### Crystals that contain aluminium: density of states near the Fermi level and Fermi velocity

This entry records density of states near the Fermi level and Fermi velocity for 10 crystals that contain aluminium. None of the values are measured: each comes from a PBE calculation in Quantum ESPRESSO 7.5. The crystal structures had been relaxed beforehand with PBEsol.

```
crystal            DOS within 0.2 eV of the Fermi level (states/eV per atom)  mean Fermi velocity (×10⁵ m/s)
Al2Ni (P-3m1)                                                          0.383                            6.34
Al2CoCu (P4/mmm)                                                       0.483                            4.36
Al2Mo (CdI2 type)                                                      0.564                            4.29
NbAl2Ru (I-4m2)                                                        0.531                            3.73
AlFe2Si (Heusler)                                                      0.766                            3.24
Ti2AlPt (P4/mmm)                                                       1.136                            3.13
TiAlCoCu (P4mm)                                                        0.696                            3.00
TiAlCoRh (Pmmm)                                                        0.652                            2.97
NbAlCoRu (P4mm)                                                        0.721                            2.90
Ti2AlRu (P4/mmm)                                                       0.963                            2.24
```

The density of states near the Fermi level is highest for Ti2AlPt (1.136 states/eV per atom) and lowest for Al2Ni (0.383 states/eV per atom). Density of states near the Fermi level and Fermi velocity broadly run against each other here: a higher density of states near the Fermi level usually comes with a lower Fermi velocity. AlFe2Si goes against this: its density of states near the Fermi level is higher than that of TiAlCoRh (0.766 states/eV per atom against 0.652 states/eV per atom), yet its Fermi velocity is higher (3.24 ×10⁵ m/s against 2.97 ×10⁵ m/s).